Unnamed-code calculations with r2SCAN+rVV10 gave the density of states near the Fermi level, change in volume per atom and distance to the site's neighbours of the 6 manganese-doped crystals in the table.

| crystal | crystal structure | defect | DOS within 0.4 eV of the Fermi level (states/eV per atom) | change in volume (%) | mean distance to neighbours (Å) |
|---|---|---|---|---|---|
| MoB2 | R-3m | Mn-doped, cell of 24 atoms | 0.3 | -1.885 | 2.29 |
| TiB2 | P6/mmm | Mn-doped, cell of 54 atoms | 0.1 | -0.120 | 2.37 |
| Nb2C | CdI2 type | Mn-doped, cell of 27 atoms | 0.4 | -1.103 | 2.16 |
| Nb | bcc | Mn-doped, cell of 54 atoms | 1.3 | -0.817 | 2.75 |
| MoN | P6_3mc | Mn-doped, cell of 32 atoms | 0.4 | -1.155 | 2.12 |
| AlNi | CsCl type | Mn-doped, cell of 32 atoms | 0.5 | 0.212 | 2.47 |

A larger change in volume per atom generally goes with a larger distance to the site's neighbours here, though not in every case. Not every pair fits. Although the change in volume per atom of Mn-doped TiB2 is larger than that of Mn-doped Nb (-0.120 %, -0.817 %), its distance to the site's neighbours, 2.37 Å, is smaller than the 2.75 Å of Mn-doped Nb. No crystal in the table exceeds Mn-doped Nb in distance to the site's neighbours (2.75 Å), and none falls below Mn-doped MoN (2.12 Å).